## Films that contain oxygen: minimum direct gap and mean nearest-neighbour distance

This table gives minimum direct gap and mean nearest-neighbour distance for 8 films that contain oxygen. Calculations done in VASP 6.6.1 at the HSE06 level.

```
crystal,crystal structure,film,minimum direct gap (eV),mean nearest-neighbour distance (Å)
TaNO(110),P2_1/c,10.5 Å,2.92,1.982
CaAl2O4(010),P2_1/m,5.7 Å,5.19,1.924
SnO2(101),rutile,5.3 Å,2.41,1.989
SrGeTeO6(11-20),P312,10.2 Å,3.66,1.917
Ta2ZnO6(001),P4_2/mnm,18.3 Å,4.05,1.925
LiInSi2O6(001),C2/c,5.1 Å,2.93,1.678
La2O3(10-11),P-3m1,11.8 Å,2.01,2.281
ZrGeO4(101),I4_1/a,8.8 Å,5.21,1.811
```

For mean nearest-neighbour distance, La2O3(10-11) is at the top with 2.281 Å and LiInSi2O6(001) at the bottom with 1.678 Å. Most crystals here follow one pattern. The larger the mean nearest-neighbour distance, the smaller the minimum direct gap. A few break it. Not all pairs follow. For CaAl2O4(010), mean nearest-neighbour distance is 1.924 Å and minimum direct gap is 5.19 eV. For LiInSi2O6(001), mean nearest-neighbour distance is 1.678 Å and minimum direct gap is 2.93 eV. So the larger mean nearest-neighbour distance comes with the larger minimum direct gap here. Close in mean nearest-neighbour distance, not in minimum direct gap. CaAl2O4(010): 1.924 Å and 5.19 eV. SrGeTeO6(11-20): 1.917 Å and 3.66 eV.